### Point defects in crystals that contain tungsten: outward shift of the neighbours, defect formation energy and maximum shift of a host atom

We ran PET-OMat-S+D3(BJ) calculations in UPET for 12 point defects in crystals that contain tungsten. The table shows the resulting outward shift of the neighbours, defect formation energy and maximum shift of a host atom.

```
crystal,crystal structure,defect,mean outward shift of neighbours (Å),defect formation energy (eV),max. shift of a host atom (Å)
W3MoSe4S4,Pmm2,"Se-on-S antisite (site 1 of 2), cell of 24 atoms",0.0,0.5,0.027
W3MoSe7S,P3m1,"Se vacancy (site 5 of 7), cell of 35 atoms",0.0,3.2,0.074
W4TeS7,P3m1,"S vacancy (site 7 of 7), cell of 35 atoms",0.0,3.7,0.050
WMoSe4,P-6m2,"Se-on-Mo antisite, cell of 24 atoms",0.1,4.5,0.179
WSe2,P6_3/mmc,"W vacancy, −3% biaxial strain in the (0001) plane, cell of 23 atoms",-0.1,2.6,0.070
WMoSe3S,P3m1,"W vacancy, −2% biaxial strain in the (0001) plane, cell of 23 atoms",0.0,5.0,0.172
W2Mo2Se7S,P3m1,"Se vacancy (site 4 of 7), cell of 35 atoms",-0.1,3.4,0.070
WMoTeS3,P3m1,"S vacancy (site 1 of 3), cell of 23 atoms",0.0,3.5,0.105
WMoSeS3,P3m1,"Mo vacancy (next to 3 S and 3 Se), cell of 35 atoms",-0.1,5.3,0.174
WMoTeSe3,P3m1,"Se vacancy (site 3 of 6), cell of 35 atoms",0.0,3.4,0.118
W2MoSe2S4,Cm,"Se-on-S antisite (site 1 of 4), cell of 27 atoms",0.0,0.6,0.030
W3MoS8,P-6m2,"S vacancy (site 4 of 4), cell of 47 atoms",0.0,3.6,0.043
```

Of all crystals in the table, the Mo vacancy in WMoSeS3 has the highest defect formation energy (5.3 eV). The Se-on-S antisite in W3MoSe4S4 has the lowest defect formation energy (0.5 eV). As a rule, a higher defect formation energy comes with a larger maximum shift of a host atom. There may be exceptions. Compare the S vacancy in W3MoS8 (defect formation energy 3.6 eV, maximum shift of a host atom 0.043 Å) with the Se vacancy in W3MoSe7S (defect formation energy 3.2 eV, maximum shift of a host atom 0.074 Å). The S vacancy in W3MoS8 has the higher defect formation energy, yet the smaller maximum shift of a host atom. The S vacancy in W4TeS7 and the Se vacancy in WMoTeSe3 are also an exception. The S vacancy in W4TeS7 has the higher defect formation energy (3.7 eV against 3.4 eV). But its maximum shift of a host atom is smaller: 0.050 Å against 0.118 Å. Defect energies here refer to the pure elements as the source and sink of atoms. The defects are neutral.